# Calculated densities of states near the Fermi level of crystals that contain aluminium

The following values of densities of states near the Fermi level were calculated for 19 crystals that contain aluminium with WC, using FLEUR. Prior to these calculations, the structures were relaxed with PBEsol. No calculation is involved in the mean atomic mass, which is determined by the formula.

```
crystal            DOS within 0.2 eV of the Fermi level (states/eV per atom)  mean atomic mass (u)
Nb3Al2W3 (R32)                                                          0.92                110.53
AlPtMo6 (Pm-3)                                                          0.60                 99.72
Hf4Al2CN (P-3m1)                                                        0.35                 99.24
AlSbAs2 (P-4m2)                                                         0.37                 74.65
AlRh (NiAs type)                                                        0.62                 64.95
HfAl3 (I4/mmm)                                                          0.32                 64.86
AlGaAuP3 (P3m1)                                                         0.32                 64.43
Al2CuRh (P4/mmm)                                                        0.30                 55.10
Al2CuRh (Heusler)                                                       0.35                 55.10
Al2NiRu (P4/mmm)                                                        0.24                 53.43
Al2SbP (P4/mmm)                                                         0.51                 51.67
AlCoCu (P3m1)                                                           0.87                 49.82
BaAl4 (I4/mmm)                                                          0.28                 49.05
Zr2HfAl2N5 (R-3m)                                                       0.23                 48.49
Al4Rh (I4/m)                                                            0.36                 42.17
Al4Ni3 (Cm)                                                             0.33                 40.57
Al7In (P4/mmm)                                                          0.38                 37.96
MgAl (R-3m)                                                             0.40                 25.64
Al2N (I4_1/amd)                                                         0.38                 22.66
```

The density of states near the Fermi level ranges from 0.23 states/eV per atom for Zr2HfAl2N5 to 0.92 states/eV per atom for Nb3Al2W3. No consistent relation between the density of states near the Fermi level and the mean atomic mass is apparent here.